### Computed mean nearest-neighbour distance, longitudinal speed of sound and transverse speed of sound of some crystals of three elements

The table below lists the mean nearest-neighbour distance, longitudinal speed of sound and transverse speed of sound of 10 crystals of three elements, as calculated with PET-MAD-S 1.6 in UPET 0.3.1. Note the difference in kind: the mean atomic mass comes from the formula, not from the calculations.

\begin{tabular}{lrrrrr}
\hline
crystal & structure & mean nearest-neighbour distance (Å) & mean atomic mass (u) & longitudinal speed of sound (km/s) & transverse speed of sound (km/s) \\
\hline
MgCd2Ag3 & P-3m1 & 2.87 & 95.46 & 3.339 & 1.5 \\
TlSbF8 & Amm2 & 1.99 & 47.81 & 3.519 & 1.7 \\
MgHfZn4 & Pmma & 2.68 & 77.39 & 4.357 & 2.5 \\
Nb2PbO6 & P-31m & 2.05 & 54.33 & 5.012 & 2.6 \\
WMoO6 & P2\_1 & 1.77 & 46.97 & 4.696 & 2.7 \\
Ru2SiGe & Heusler & 2.56 & 75.71 & 6.244 & 3.5 \\
Nb2AsP & Cm & 2.56 & 72.93 & 6.323 & 3.6 \\
WMoN2 & P6\_3/mmc & 2.16 & 76.95 & 6.434 & 3.7 \\
Ta2Al5Cu & P4/mmm & 2.70 & 70.04 & 6.132 & 3.8 \\
TiAl6W & Cmmm & 2.68 & 49.20 & 7.072 & 4.3 \\
\hline
\end{tabular}

The longitudinal speed of sound ranges from 3.339 km/s for MgCd2Ag3 to 7.072 km/s for TiAl6W. There is a tendency for transverse speed of sound and longitudinal speed of sound to go together: a higher transverse speed of sound generally comes with a higher longitudinal speed of sound. Compare Ta2Al5Cu with Nb2AsP. The transverse speed of sound of Ta2Al5Cu is 3.8 km/s, that of Nb2AsP 3.6 km/s, and yet the longitudinal speed of sound of Ta2Al5Cu (6.132 km/s) is lower than that of Nb2AsP (6.323 km/s).